Density of states near the Fermi level, maximum atomic spin moment and degree of spin polarisation near the Fermi level for a set of crystals of space group Pmmm

Calculations with PW91 in SIESTA 5.4.2 give the density of states near the Fermi level, maximum atomic spin moment and degree of spin polarisation near the Fermi level of the 15 crystals of space group Pmmm listed here. All structures used here had previously been relaxed with PBEsol. Unlike the other columns, the mean atomic mass is not calculated but taken from the formula of each crystal.

| crystal | DOS within 0.2 eV of the Fermi level (states/eV per atom) | max. spin moment of an atom (μB) | degree of spin polarisation (%) | mean atomic mass (u) |
|---|---|---|---|---|
| MnFeCoNi | 1.3 | 1.818 | 37 | 57.10 |
| MnFe2CoNi4 | 0.7 | 3.204 | 46 | 57.54 |
| Fe2CoNi4Pt | 0.6 | 2.842 | 46 | 75.06 |
| Mn2CoNi | 1.3 | 1.204 | 46 | 56.88 |
| Fe2NiPt | 0.6 | 2.750 | 49 | 91.37 |
| Fe2PdPt | 0.6 | 2.939 | 51 | 103.30 |
| FeCoNiPt | 0.7 | 2.874 | 51 | 92.14 |
| Fe2CoNi4Pd | 0.6 | 2.843 | 53 | 63.98 |
| CoNiPt2 | 1.1 | 1.929 | 56 | 126.95 |
| Fe2CoNi | 0.9 | 2.560 | 60 | 57.33 |
| FeCoNi2 | 0.8 | 2.725 | 62 | 58.04 |
| Fe2CoPt | 1.0 | 2.736 | 66 | 91.43 |
| Co3Ag | 1.1 | 1.702 | 72 | 71.17 |
| Co3Cu | 1.1 | 1.647 | 73 | 60.09 |
| Co3Pd | 1.0 | 1.788 | 73 | 70.80 |

Of the crystals in the table, MnFe2CoNi4 has the largest maximum atomic spin moment at 3.204 μB, and Mn2CoNi has the smallest, at 1.204 μB. There is a tendency for the maximum atomic spin moment to be smaller where the density of states near the Fermi level is higher. MnFe2CoNi4 and Fe2CoNi4Pt go against this tendency. The density of states near the Fermi level of MnFe2CoNi4 is higher (0.7 states/eV per atom against 0.6 states/eV per atom), while its maximum atomic spin moment is larger: 3.204 μB against 2.842 μB. The 10 crystals that contain iron have a mean maximum atomic spin moment of 2.729 μB, compared with 1.654 μB for the others.